## Computed work function and density of states near the Fermi level of films with (11-20) faces that contain nitrogen

The table below lists the work function and density of states near the Fermi level of 6 films with (11-20) faces that contain nitrogen, all calculated with vdW-DF-cx in SIESTA 5.4.2. Structural relaxation was carried out beforehand with PBEsol, and the resulting structures were used without further change.

```
crystal        crystal structure   film  work function (eV)  DOS within 0.2 eV of the Fermi level (states/eV per atom)
ZrTiN2(11-20)              P-6m2  9.1 Å               3.072                                                       0.53
ZrHfN2(11-20)              P-6m2  6.3 Å               3.265                                                       0.56
HfWN2(11-20)               P-6m2  4.4 Å               3.698                                                       0.75
GaBSbN(11-20)               P3m1  5.2 Å               4.540                                                       0.14
HfTiCN(11-20)                R3m  4.7 Å               3.254                                                       0.36
TiNbCN(11-20)               P3m1  7.4 Å               3.470                                                       0.54
```

The densities of states near the Fermi level range from 0.14 states/eV per atom for GaBSbN(11-20) to 0.75 states/eV per atom for HfWN2(11-20). No clear relation between the work function and the density of states near the Fermi level is apparent in this table.